Exercise: comparing band gap, volume per atom and formation energy across crystals that contain zirconium

For this exercise, 15 crystals that contain zirconium were calculated with r2SCAN+D3(BJ)-ATM in the unnamed plane-wave code, and the table gives their band gap, volume per atom and formation energy.

| crystal | band gap (eV) | volume per atom (Å³) | formation energy (eV/atom) |
|---|---|---|---|
| ZrSiO4 (P-42_1m) | 3.25 | 10.125 | -3.14 |
| Zr4HfO10 (Immm) | 3.93 | 10.890 | -3.73 |
| Zr2HfTiO8 (I-4) | 3.87 | 10.952 | -3.66 |
| ZrHfO4 (Pmmn) | 4.78 | 11.126 | -3.77 |
| ZrSiO4 (P2/c) | 3.99 | 11.141 | -3.11 |
| Zr3NbN4 (P4/mmm) | 0.00 | 11.664 | -1.78 |
| Zr2TiZn3N6 (P31m) | 2.05 | 11.675 | -1.12 |
| ZrHfO4 (Cmmm) | 4.22 | 12.657 | -3.75 |
| MgZr2O5 (Cmcm) | 4.92 | 13.395 | -3.53 |
| NaLaZr2O6 (Amm2) | 3.94 | 13.967 | -3.46 |
| ZrTi2VSi4 (Pmmm) | 0.00 | 14.686 | -0.47 |
| Zr3TiN4O2 (Amm2) | 1.58 | 16.769 | -2.30 |
| ZrTe (WC type) | 0.00 | 23.941 | -1.08 |
| Zr3Se4S2 (C2/m) | 0.81 | 24.956 | -1.68 |
| Ba3Zr2Te7 (I4/mmm) | 0.00 | 37.264 | -1.47 |

On the whole, the formation energy decreases as the band gap increases. Check ZrSiO4 (P2/c) and Zr2HfTiO8 for yourself. ZrSiO4 (P2/c) has the larger band gap (3.99 eV, against 3.87 eV for Zr2HfTiO8), yet its formation energy (-3.11 eV/atom) is higher than that of Zr2HfTiO8 (-3.66 eV/atom). Another exception is found when we compare Zr2TiZn3N6 with Zr3NbN4. The band gap of Zr2TiZn3N6 is larger, 2.05 eV against 0.00 eV, but its formation energy is higher: -1.12 eV/atom for Zr2TiZn3N6 and -1.78 eV/atom for Zr3NbN4. If we separate the 9 crystals that contain oxygen from the rest, the mean band gap is 3.83 eV for the first group and 0.48 eV for the second.